The table lists the maximum atomic spin moment and band gap of 9 crystals that contain fluorine, calculated with LDA+U in SIESTA. Before the calculations, each structure was relaxed using PBEsol. Mean atomic masses need no calculation of the kind above. They are read off the chemical formula. Whether all of these crystals can be made is not shown by such calculations. Some exist only on paper.

| crystal | max. spin moment of an atom (μB) | mean atomic mass (u) | band gap (eV) |
|---|---|---|---|
| KMnF3 (cubic perovskite) | 4.616 | 30 | 3.75 |
| RbTlNiF4 (I4mm) | 1.774 | 61 | 3.19 |
| LiTlNiF4 (I4mm) | 1.756 | 49 | 2.96 |
| NaTlNiF4 (I4mm) | 1.765 | 52 | 2.93 |
| MnNi3F8 (P2/m) | 4.627 | 32 | 2.82 |
| MnNiF4 (Cmmm) | 4.624 | 32 | 2.51 |
| NaMnF3 (cubic perovskite) | 4.597 | 27 | 2.45 |
| LiMnF3 (cubic perovskite) | 4.587 | 24 | 2.30 |
| Li2MnO2F (Cc) | 3.727 | 20 | 0.83 |

KMnF3 has the largest band gap in the table, 3.75 eV, and Li2MnO2F has the smallest band gap, 0.83 eV. Crystals with a higher mean atomic mass mostly have a larger band gap as well. NaTlNiF4 and KMnF3 go against this tendency. NaTlNiF4 has the higher mean atomic mass (52 u against 30 u), yet its band gap is smaller: 2.93 eV against 3.75 eV. Down the group, the band gap rises without a break: LiMnF3 2.30 eV, NaMnF3 2.45 eV, KMnF3 3.75 eV. For the 3 entries that contain lithium, the mean band gap comes to 2.03 eV. The other entries average 2.94 eV.